## Calculated minimum direct gaps of crystals of space group C2

The minimum direct gaps of 19 crystals of space group C2 were calculated with HSE06 in VASP, and the results are collected in the following table. All values refer to crystal structures that had been relaxed with r2SCAN in an earlier step. The mean atomic mass is included for reference. It is derived from the formula rather than from the calculations.

```
crystal       minimum direct gap (eV)  mean atomic mass (u)
Cd4Sb6ICl                       1.820                 111.9
GaIn3Te2Se2                     0.721                 103.4
Mg4Hg2Te4SeS                    1.734                  93.3
Al2In4Sb3As3                    0.855                  91.9
In5As3P2                        0.766                  86.1
Tl3Cu5O4                        1.615                  82.9
Cs2BiSbO4                       3.313                  82.6
Zn2Sn2As3P                      0.915                  78.0
ScIn3Bi2N6                      1.155                  74.3
Pb3As2O8                        4.729                  69.2
Cd4P6ICl                        2.287                  66.5
La3Y3Ta2O14                     5.377                  57.7
AlGaCu2Se2S2                    2.198                  55.7
ScGa2In3N6                      2.344                  51.1
Al3GaFe2                        1.123                  43.7
Sc2In2N3F3                      3.173                  41.9
LuScSi2O7                       6.686                  35.3
Li3Cu5O4                        2.779                  33.5
TiSi2O6                         6.099                  22.2
```

A higher mean atomic mass is, for most entries, accompanied by a smaller minimum direct gap. This does not apply to every pair. Cs2BiSbO4 has a higher mean atomic mass than Al3GaFe2 (82.6 u and 43.7 u) and nevertheless a larger minimum direct gap (3.313 eV and 1.123 eV).